## Computed change in volume per atom and distance to the site's neighbours of point defects in crystals that contain tellurium

The table lists change in volume per atom and distance to the site's neighbours for 11 point defects in crystals that contain tellurium, all calculated with MACE-MPA-0+D3(BJ) in MACE.

| crystal | crystal structure | defect | change in volume (%) | mean distance to neighbours (Å) |
|---|---|---|---|---|
| Hg5Te3Se2 | Imm2 | 10% Al | -1.0 | 2.542 |
| Cd4TeSeS2 | P3m1 | Au-doped, cell of 32 atoms | -0.5 | 2.584 |
| GaTe | P-6m2 | Zn-doped, cell of 32 atoms | 0.5 | 2.591 |
| In2TeSe | R3m | 25% Zn, −4.5% biaxial strain in the (0001) plane | -5.3 | 2.607 |
| GaInTeSe | P3m1 | As-doped, cell of 32 atoms | 0.2 | 2.615 |
| GaTlTeSe | P-6m2 | Ge-doped, cell of 32 atoms | -0.3 | 2.655 |
| Ga2Tl2TeSe3 | P3m1 | Hg-doped, cell of 32 atoms | 0.4 | 2.671 |
| MgCdTe2 | R3m | V-doped, cell of 28 atoms | -1.1 | 2.692 |
| CdTe | P3_121 | V-doped, cell of 24 atoms | -5.0 | 2.823 |
| W4TeSe7 | Pm | 25% Bi | 6.0 | 2.924 |
| As2Te3 | R-3m | Pb-doped, cell of 35 atoms | 0.3 | 2.950 |

No clear relation between change in volume per atom and distance to the site's neighbours was found in this table. In change in volume per atom, the table spanned -5.3 % (In2TeSe with 25% Zn) to 6.0 % (W4TeSe7 with 25% Bi).